**Computed Poisson's ratio, Young's modulus and band gap of crystals that contain thallium**

For 14 crystals that contain thallium, we calculated the Poisson's ratio, Young's modulus and band gap with PBEsol, using Quantum ESPRESSO. The results are given below. Unlike the other columns, the mean atomic mass is derived from the formula rather than calculated.

```
crystal                    Poisson's ratio  Young's modulus (GPa)  mean atomic mass (u)  band gap (eV)
TlAg (CsCl type)                    0.4764                   8.35                156.12            0.0
Mg4Tl3Ag (Im-3m)                    0.4265                  20.35                102.28            0.0
TlPd3 (I4/mmm)                      0.3715                 129.45                130.91            0.0
TlHg (CsCl type)                    0.4675                   7.36                202.49            0.0
LiTl (CsCl type)                    0.2599                  47.75                105.66            0.0
Sc3TlB (Pm-3m)                      0.2144                 140.73                 70.01            0.0
TlCu2S2 (I4/mmm)                    0.3170                  56.61                 79.12            0.0
TlAgSe (Pnma)                       0.3792                  39.15                130.41            0.4
MgZrTlIr (F-43m)                    0.3838                  96.25                128.03            0.7
RbTlO2 (R-3m)                       0.3366                  79.13                 80.46            0.9
TlPbI3 (cubic perovskite)           0.3486                  16.25                158.46            1.1
YTlS2 (R-3m)                        0.2605                  74.35                 89.35            1.4
TlBr (CsCl type)                    0.3224                  29.53                142.14            1.6
TlCl (Cmcm)                         0.3477                  19.27                119.91            2.1
```

- Where the mean atomic mass is higher, the Young's modulus is usually lower.
- Compared with Mg4Tl3Ag, TlPd3 has a higher mean atomic mass (130.91 u against 102.28 u) but a higher Young's modulus (129.45 GPa against 20.35 GPa), contrary to the trend.
- TlPd3 and TlAgSe are close in mean atomic mass (130.91 u versus 130.41 u) but differ clearly in Young's modulus (129.45 GPa versus 39.15 GPa).